# Crystals of space group I-4m2: mean nearest-neighbour distance, minimum optical phonon frequency and maximum zone-centre phonon frequency without LO shift

Here we turn to 10 crystals of space group I-4m2. Their mean nearest-neighbour distance, minimum optical phonon frequency and maximum zone-centre phonon frequency without LO shift, as calculated with PET-OMat-S in UPET, are listed in the table that follows. Unlike the other columns, the mean atomic mass is not calculated but simply read off from the formula.

\begin{tabular}{lrrrr}
\hline
crystal & mean nearest-neighbour distance (Å) & min. optical phonon at Γ (cm⁻¹) & mean atomic mass (u) & max. phonon at Γ, no LO shift (cm⁻¹) \\
\hline
Zn2HgSe2S & 2.478 & 33 & 87 & 264 \\
CoNiCu2 & 2.515 & 187 & 61 & 271 \\
NbAl2Ru & 2.790 & 125 & 62 & 348 \\
GeSb2Se4 & 2.819 & -132 & 90 & 138 \\
MgZn2Hg2Te5 & 2.763 & 21 & 119 & 267 \\
Mg2HgSe2S & 2.562 & 35 & 73 & 302 \\
GePb2 & 2.838 & -25 & 162 & 164 \\
Sc2GeTe2Se2 & 2.804 & -88 & 82 & 206 \\
Hf2WSiO8 & 1.854 & -90 & 58 & 916 \\
TiAlAgRu & 2.672 & 97 & 71 & 305 \\
\hline
\end{tabular}

The maximum zone-centre phonon frequency without LO shift ranges from 138 cm⁻¹ for GeSb2Se4 up to 916 cm⁻¹ for Hf2WSiO8. On the whole, crystals with a higher maximum zone-centre phonon frequency without LO shift tend to have a lower mean atomic mass, although the trend is not without exceptions.

MgZn2Hg2Te5 is one case that doesn't fit. Its maximum zone-centre phonon frequency without LO shift of 267 cm⁻¹ is higher than the 206 cm⁻¹ of Sc2GeTe2Se2. Its mean atomic mass of 119 u is higher than the 82 u of Sc2GeTe2Se2. Another case of this kind is TiAlAgRu set beside CoNiCu2: the maximum zone-centre phonon frequency without LO shift of TiAlAgRu is higher (305 cm⁻¹ versus 271 cm⁻¹), whereas its mean atomic mass is higher, 71 u against 61 u for CoNiCu2. For the 3 crystals that contain germanium, the mean maximum zone-centre phonon frequency without LO shift is 169 cm⁻¹, and for all the others it is 382 cm⁻¹. The crystals CoNiCu2 and MgZn2Hg2Te5 have nearly the same maximum zone-centre phonon frequency without LO shift, 271 cm⁻¹ and 267 cm⁻¹, yet their mean atomic mass differs clearly, at 61 u for CoNiCu2 and 119 u for MgZn2Hg2Te5. As we read down the table of phonon frequencies, we should keep in mind that a negative value denotes an imaginary frequency, and that this signals an unstable structure in the form considered.